Below are the mean nearest-neighbour distance and formation energy of 13 crystals of three elements. The values are results of r2SCAN calculations carried out with the unnamed code. Values of the mean atomic mass follow from the composition and were not obtained from the calculations.

```
crystal,structure,mean nearest-neighbour distance (Å),mean atomic mass (u),formation energy (eV/atom)
NiPdO2,R-3m,1.9418,49,-0.8337
ZrTi3B8,P6/mmm,1.9644,27,-1.0744
Zn3CdO4,Pmm2,1.9966,47,-1.4937
ZrTi7N4,Amm2,2.0717,40,-1.4283
Nb3CN2,Amm2,2.0936,53,-1.0096
Ta5V3N8,Amm2,2.1412,73,-1.2456
Ta3Nb3C4,P3m1,2.1727,87,-0.4590
Ni2SiGe,P2_1,2.3554,55,-0.1996
Na3CuBr4,P-43m,2.6069,57,-1.4339
AlCuPt2,I-4m2,2.6530,120,-0.5788
InAg2Sn,P2/m,2.9304,112,0.0743
NaSbTe2,R-3m,3.1309,100,-0.5356
CsNaTe,P4/nmm,3.2375,94,-0.9255
```

With 3.2375 Å, CsNaTe has the largest mean nearest-neighbour distance in the table, while NiPdO2 has the smallest, 1.9418 Å. For most crystals in the table, a larger mean nearest-neighbour distance corresponds to a higher mean atomic mass. The trend is broken by CsNaTe and AlCuPt2. With 3.2375 Å, CsNaTe has a larger mean nearest-neighbour distance than AlCuPt2 with 2.6530 Å, but the mean atomic mass of CsNaTe (94 u) is lower than that of AlCuPt2 (120 u). Na3CuBr4 and AlCuPt2 differ little in mean nearest-neighbour distance (2.6069 Å against 2.6530 Å) but clearly in mean atomic mass (57 u against 120 u).